### The outward shift of the neighbours and defect formation energy of point defects in crystals that contain gallium from calculation

For 14 point defects in crystals that contain gallium, the table gives the outward shift of the neighbours and defect formation energy as calculated with PBE in VASP 6.6.1.

| crystal | crystal structure | defect | mean outward shift of neighbours (Å) | defect formation energy (eV) |
|---|---|---|---|---|
| AlGaInSb3 | P3m1 | Al vacancy, cell of 23 atoms | −0.506 | 1.86 |
| Ga6Sb2As3P | P3m1 | Ga vacancy (site 2 of 6), cell of 35 atoms | −0.406 | 1.43 |
| AlGaIn2Sb4 | Pmm2 | In vacancy, cell of 31 atoms | −0.366 | 2.30 |
| Ga2In3As2P3 | R3m | In vacancy (next to 4 P), cell of 29 atoms | −0.221 | 3.78 |
| AlGa2P3 | P3m1 | P vacancy (next to 3 Al and 1 Ga), cell of 23 atoms | −0.136 | 3.85 |
| Al6GaAs6P | Imm2 | Al vacancy (site 3 of 6), cell of 27 atoms | −0.096 | 3.79 |
| AlGaInP3 | P3m1 | P-on-Ga antisite, cell of 24 atoms | −0.023 | 2.44 |
| Ti2AlGa | Cmmm | Ga-on-Al antisite, cell of 32 atoms | 0.000 | −0.12 |
| GaAlP2 | P-4m2 | P-on-Al antisite (site 1 of 2), cell of 24 atoms | 0.016 | 2.95 |
| GaCuSe2 | I-42d | Cu-on-Se antisite, cell of 32 atoms | 0.025 | 2.80 |
| GaN | rock salt | N vacancy, cell of 31 atoms | 0.027 | 1.84 |
| GaAuO2 | P6_3/mmc | Au vacancy, cell of 31 atoms | 0.058 | 0.04 |
| Ga3AlN4 | Cm | Al vacancy (site 1 of 2), cell of 31 atoms | 0.271 | 8.72 |
| Sc2GaInO6 | P-3m1 | O vacancy (next to 3 Ga and 1 Sc), cell of 29 atoms | 0.296 | 3.43 |

Of all entries, the Al vacancy in Ga3AlN4 has the highest defect formation energy and the Ga-on-Al antisite in Ti2AlGa the lowest defect formation energy, with 8.72 eV and −0.12 eV. In this set, the outward shift of the neighbours does not follow the defect formation energy in any clear way. The defect formation energy of the Al vacancy in AlGaInSb3 (1.86 eV) is close to that of the N vacancy in GaN (1.84 eV), whereas their outward shift of the neighbours differs clearly, at −0.506 Å and 0.027 Å.

The defects are neutral, and their energies refer to atoms exchanged with the pure elements.